### Crystals of two elements and their calculated longitudinal speed of sound, elastic constant C13 and Young's modulus

The following values of longitudinal speed of sound, elastic constant C13 and Young's modulus were obtained from PBEsol calculations in VASP 6.6.1 for 9 crystals of two elements.

```
crystal           longitudinal speed of sound (km/s)  C13 (GPa)  Young's modulus (GPa)
NiRu (P4/mmm)                                  6.451      228.9                    344
NbPt3 (P6_3/mmc)                               4.845      187.9                    290
Ga4C3 (R-3m)                                   6.832       55.7                    250
TiW2 (I4/mmm)                                  4.631      168.2                    178
ThAl2 (P6/mmm)                                 5.013       67.3                    152
Bi2O3 (P-3m1)                                  4.129       98.2                     98
Zr2Fe (I4/mcm)                                 4.891       82.6                     89
Ag2H (CdI2 type)                               3.891       84.0                     62
KC (I4_1/acd)                                  4.417       13.1                     23
```

The Young's modulus is highest for NiRu, at 344 GPa, and lowest for KC, at 23 GPa. In most cases, the crystals with a higher longitudinal speed of sound are also those with a higher Young's modulus. The tendency does not hold for every pair. For ThAl2, the longitudinal speed of sound is higher than for NbPt3 (5.013 km/s and 4.845 km/s), but the Young's modulus is lower (152 GPa and 290 GPa). Similarly, Zr2Fe and TiW2 do not conform. The longitudinal speed of sound of Zr2Fe, 4.891 km/s, is higher than the 4.631 km/s of TiW2. Even so, the Young's modulus of Zr2Fe (89 GPa) is lower than that of TiW2 (178 GPa). For NbPt3 and Zr2Fe, the longitudinal speed of sound is nearly equal (4.845 km/s and 4.891 km/s), while the Young's modulus differs markedly (290 GPa and 89 GPa).